Table of volume per atom, lattice parameter c and degree of spin polarisation near the Fermi level for crystals of the WC type

The table below gives the volume per atom, lattice parameter c and degree of spin polarisation near the Fermi level of 7 crystals of the WC type, calculated with PBE in the unnamed code.

```
crystal  volume per atom (Å³)  c (Å)  degree of spin polarisation (%)
ErY                    33.303  5.790                            66.55
DyEr                   34.057  5.865                            72.33
ErLu                   31.089  5.663                            67.16
CoRh                   12.854  4.203                            22.17
CoCu                   11.500  4.252                            65.35
HfMn                   18.256  4.494                            12.35
CoW                    13.533  4.226                            16.76
```

- Where the degree of spin polarisation near the Fermi level is higher, the lattice parameter c is generally larger too.
- CoRh is an exception: its degree of spin polarisation near the Fermi level is higher than that of HfMn (22.17 % against 12.35 %), yet its lattice parameter c is smaller (4.203 Å against 4.494 Å).
- Compare ErY and CoCu: the degree of spin polarisation near the Fermi level differs little (66.55 % against 65.35 %), while the lattice parameter c differs markedly (5.790 Å against 4.252 Å).